We calculated the band gaps of 19 crystals that contain carbon. The method was HSE06@PBE. The program was GPAW 26.7.0. The results are collected in the table below. The structures used here were not relaxed with the same method. They were relaxed beforehand with PBE. The mean atomic mass is not a calculated result. It follows directly from the chemical formula.

| crystal | structure | band gap (eV) | mean atomic mass (u) |
|---|---|---|---|
| BC2N | P222_1 | 3.359 | 12 |
| ZrZnSeC | P3m1 | 1.218 | 62 |
| SiSnCO6 | P2 | 4.328 | 28 |
| SiSnC2 | P-4m2 | 1.909 | 43 |
| Si3PbC4 | P3m1 | 1.311 | 42 |
| GeSiC2 | R3m | 2.284 | 31 |
| SiC3O8 | P3m1 | 4.197 | 16 |
| ZnCdC2O6 | R-3 | 4.929 | 30 |
| NbAlC2 | P6_3mc | 1.326 | 36 |
| CaZrSeC | P3m1 | 2.054 | 56 |
| GeSiC2 | P-4m2 | 2.365 | 31 |
| Si3SnC4 | R3m | 1.389 | 31 |
| SiC | zinc blende | 2.281 | 20 |
| GeSiC2 | P6_3mc | 3.229 | 31 |
| GeC2O6 | C2 | 6.188 | 21 |
| GeSiC2 | I-42d | 2.389 | 31 |
| BaMgC2O6 | R-3c | 6.527 | 28 |
| Si3C5 | P-43m | 2.303 | 18 |
| BaMgC2O6 | R-3m | 6.166 | 28 |

Let us start with the band gap. BaMgC2O6 (R-3c) has the largest band gap in the table, at 6.527 eV. ZrZnSeC has the smallest, at 1.218 eV. There is a tendency in the table. Crystals with a larger band gap generally show a lower mean atomic mass. It holds for most crystals, but not necessarily for all. Take ZnCdC2O6 and Si3C5 as a counterexample. Their band gap values are 4.929 eV and 2.303 eV. Their mean atomic mass values are 30 u and 18 u. So ZnCdC2O6 has the larger band gap, but its mean atomic mass is higher. Here is one more case that does not follow the tendency. It concerns BaMgC2O6 (R-3c) and BC2N. BaMgC2O6 (R-3c) has a larger band gap than BC2N (6.527 eV and 3.359 eV). But BaMgC2O6 (R-3c) has a higher mean atomic mass (28 u and 12 u). Now split the table into two groups. 6 crystals contain oxygen. Their mean band gap is 5.389 eV. The remaining crystals have a mean band gap of 2.109 eV.